The table below lists surface energy and density of states near the Fermi level for 11 films with (010) faces, calculated with PBE in FLEUR.

| crystal | crystal structure | film | surface energy (J/m²) | DOS within 0.2 eV of the Fermi level (states/eV per atom) |
|---|---|---|---|---|
| VNiPt(010) | Imm2 | 9.1 Å | 2.744 | 1.30 |
| NbW(010) | Cmme | 9.2 Å | 2.674 | 0.93 |
| WMo(010) | Cmmm | 18.0 Å | 3.051 | 0.66 |
| VMoH(010) | Cm | 7.9 Å | 2.597 | 0.63 |
| TaWMo(010) | Cmmm | 20.3 Å | 2.981 | 0.58 |
| ScGe(010) | Cmcm | 15.2 Å | 0.992 | 0.54 |
| AlPd2(010) | Pnma | 8.2 Å | 1.561 | 0.47 |
| CuAu(010) | C2/m | 13.7 Å | 1.110 | 0.35 |
| HfSi(010) | NiAs type | 9.7 Å | 1.349 | 0.32 |
| Zr2HfCN2(010) | Immm | 9.2 Å | 1.455 | 0.25 |
| ZrTiC2(010) | Pmmn | 9.1 Å | 1.516 | 0.18 |

Crystals with a higher surface energy mostly have a higher density of states near the Fermi level as well. An exception: ZrTiC2(010) has a surface energy of 1.516 J/m² against 0.992 J/m² for ScGe(010), so the higher value, but a density of states near the Fermi level of 0.18 states/eV per atom against 0.54 states/eV per atom, which is lower. At the top of the density of states near the Fermi level range is VNiPt(010) with 1.30 states/eV per atom. At the bottom is ZrTiC2(010) with 0.18 states/eV per atom.